### Crystals that contain zirconium compared by shear modulus and bulk modulus

Each row gives the calculated shear modulus and bulk modulus of one of 10 crystals that contain zirconium (PET-MAD-S 1.6, UPET).

| crystal | structure | shear modulus (GPa) | bulk modulus (GPa) |
|---|---|---|---|
| ZrHfVN3 | P-3m1 | 137.23 | 234.7 |
| Zr3Ti3C2N4 | Cm | 163.94 | 232.9 |
| Zr2TiNbN4 | Cmmm | 123.91 | 232.9 |
| Zr4HfNb2N7 | C2/m | 104.03 | 222.7 |
| Zr6CN5 | C2/m | 143.06 | 212.2 |
| Zr3Hf3C5N | P31m | 132.32 | 210.3 |
| ZrTi7N4 | Amm2 | 102.07 | 195.1 |
| ZrTaV4 | Pmma | 49.78 | 137.0 |
| Zr4WSi5 | R-3m | 36.05 | 131.0 |
| Ca4ZrHf3Te12 | P-1 | 23.34 | 44.7 |

In most pairs of crystals, the one with the higher bulk modulus also has the higher shear modulus. The trend fails for Zr2TiNbN4 against Zr6CN5. With the higher bulk modulus (232.9 GPa against 212.2 GPa), Zr2TiNbN4 has the lower shear modulus (123.91 GPa against 143.06 GPa). Zr4HfNb2N7 and Zr3Hf3C5N likewise run against the trend, since the bulk modulus of Zr4HfNb2N7 is higher, 222.7 GPa compared with 210.3 GPa, while its shear modulus is lower, 104.03 GPa compared with 132.32 GPa. For the 7 crystals that contain nitrogen, the shear modulus averages 129.51 GPa. For the others it averages 36.39 GPa. Zr3Ti3C2N4 has the highest shear modulus in the table, 163.94 GPa, and Ca4ZrHf3Te12 the lowest, 23.34 GPa. Calculations of this kind leave open whether all these crystals can be made. Some are known only on paper.